Crystals of space group Immm: static permittivity and band gap

We report here the static permittivity and band gap of 6 crystals of space group Immm, each calculated with r2SCAN in the unnamed code.

| crystal | static relative permittivity | band gap (eV) |
|---|---|---|
| Mg3ZnF8 | 6 | 6.404 |
| LiC | 6 | 3.755 |
| MgZn3F8 | 7 | 4.897 |
| SrMg2O3 | 14 | 4.093 |
| BaSr3O8 | 14 | 3.273 |
| Ba3SrO8 | 16 | 2.883 |

At 6.404 eV, the band gap of Mg3ZnF8 is the largest in the table. That of Ba3SrO8, 2.883 eV, is the smallest. There is a clear tendency for the static permittivity to be lower in crystals whose band gap is larger. One departure from this trend involves MgZn3F8 and LiC: although the band gap of MgZn3F8 is larger (4.897 eV versus 3.755 eV), its static permittivity, 7, is higher than that of LiC, 6.